### Table of volume per atom and density for crystals that contain lead

I ran PET-OMat-S calculations in UPET 0.3.1 for 6 crystals that contain lead, and the table gives their volume per atom and density. The mean atomic mass is fixed by the formula of each crystal, so it is not an output of the calculations.

```
crystal	volume per atom (Å³)	mean atomic mass (u)	density (g/cm³)
NbFePb2O6 (P4/mmm)	13.3	65.9	8.217
Si3Ge2SnPb2C4 (P1)	17.7	67.6	6.326
PbZrO3 (Cmcm)	14.4	69.3	7.966
ZrNb2Pb3O9 (P4/mmm)	14.2	69.5	8.148
CrPbO2 (P4/mmm)	15.0	72.8	8.064
GeSnPb2Cl8 (P2/m)	27.7	74.1	4.438
```

Crystals with a larger volume per atom mostly have a lower density. The tendency does not hold for CrPbO2 and PbZrO3. With 15.0 Å³ against 14.4 Å³, CrPbO2 has the larger volume per atom, but its density, 8.064 g/cm³, is higher than that of PbZrO3, 7.966 g/cm³. At the top of the volume per atom range is GeSnPb2Cl8 with 27.7 Å³, and at the bottom is NbFePb2O6 with 13.3 Å³.